## Outward shift of the neighbours and gap between filled and empty levels of point defects in crystals that contain lead

For 16 point defects in crystals that contain lead, we calculated the outward shift of the neighbours and gap between filled and empty levels with PBEsol as implemented in Quantum ESPRESSO.

```json
[
  {"crystal": "CaTi2PbO6", "crystal structure": "P4mm", "defect": "Pb-on-Ti antisite (site 1 of 2), cell of 40 atoms", "mean outward shift of neighbours (Å)": 0.132, "gap between filled and empty levels (eV)": 1.96},
  {"crystal": "ZnPbO2", "crystal structure": "P4/nmm", "defect": "Pb-on-Zn antisite, cell of 32 atoms", "mean outward shift of neighbours (Å)": 0.173, "gap between filled and empty levels (eV)": 1.12},
  {"crystal": "Ba2TiPbO6", "crystal structure": "Fm-3m", "defect": "O vacancy, cell of 29 atoms", "mean outward shift of neighbours (Å)": -0.143, "gap between filled and empty levels (eV)": 0.97},
  {"crystal": "PbGeO3", "crystal structure": "cubic perovskite", "defect": "O vacancy, cell of 39 atoms", "mean outward shift of neighbours (Å)": 0.041, "gap between filled and empty levels (eV)": 0.92},
  {"crystal": "MgPbTeSe", "crystal structure": "R3m", "defect": "Se vacancy, cell of 27 atoms", "mean outward shift of neighbours (Å)": -0.019, "gap between filled and empty levels (eV)": 0.51},
  {"crystal": "Pb2TeSe", "crystal structure": "R-3m", "defect": "Te-on-Se antisite, cell of 28 atoms", "mean outward shift of neighbours (Å)": 0.105, "gap between filled and empty levels (eV)": 0.38},
  {"crystal": "Pb5TeSe4", "crystal structure": "R-3m", "defect": "Se vacancy (site 1 of 2), cell of 29 atoms", "mean outward shift of neighbours (Å)": -0.094, "gap between filled and empty levels (eV)": 0.20},
  {"crystal": "Pb5SeS4", "crystal structure": "R-3m", "defect": "S vacancy (site 2 of 2), cell of 29 atoms", "mean outward shift of neighbours (Å)": -0.070, "gap between filled and empty levels (eV)": 0.17},
  {"crystal": "Pb2SeS", "crystal structure": "R-3m", "defect": "Se-on-S antisite, cell of 28 atoms", "mean outward shift of neighbours (Å)": 0.058, "gap between filled and empty levels (eV)": 0.15},
  {"crystal": "CdPb2SeS2", "crystal structure": "P-3m1", "defect": "S vacancy, cell of 23 atoms", "mean outward shift of neighbours (Å)": -0.004, "gap between filled and empty levels (eV)": 0.05},
  {"crystal": "Ru4SiPb3", "crystal structure": "R3", "defect": "Pb-on-Si antisite, cell of 32 atoms", "mean outward shift of neighbours (Å)": 0.344, "gap between filled and empty levels (eV)": 0.00},
  {"crystal": "Pb5TeS4", "crystal structure": "I4/m", "defect": "Pb vacancy (next to 4 S and 2 Te), cell of 29 atoms", "mean outward shift of neighbours (Å)": 0.028, "gap between filled and empty levels (eV)": 0.00},
  {"crystal": "Pb2BrClF2", "crystal structure": "P4mm", "defect": "Pb-on-Br antisite, cell of 24 atoms", "mean outward shift of neighbours (Å)": -0.002, "gap between filled and empty levels (eV)": 0.00},
  {"crystal": "Pb6SeS5", "crystal structure": "P2/m", "defect": "S vacancy (site 3 of 3), cell of 23 atoms", "mean outward shift of neighbours (Å)": -0.061, "gap between filled and empty levels (eV)": 0.00},
  {"crystal": "MgPb2Te2Se", "crystal structure": "P3m1", "defect": "Pb vacancy (next to 6 Te), cell of 23 atoms", "mean outward shift of neighbours (Å)": -0.050, "gap between filled and empty levels (eV)": 0.00},
  {"crystal": "PbS", "crystal structure": "rock salt", "defect": "S vacancy, cell of 31 atoms", "mean outward shift of neighbours (Å)": -0.067, "gap between filled and empty levels (eV)": 0.00}
]
```

The largest outward shift of the neighbours in the table belongs to the Pb-on-Si antisite in Ru4SiPb3, at 0.344 Å, and the smallest outward shift of the neighbours to the O vacancy in Ba2TiPbO6, at -0.143 Å. For these crystals, knowing the gap between filled and empty levels says little about the outward shift of the neighbours.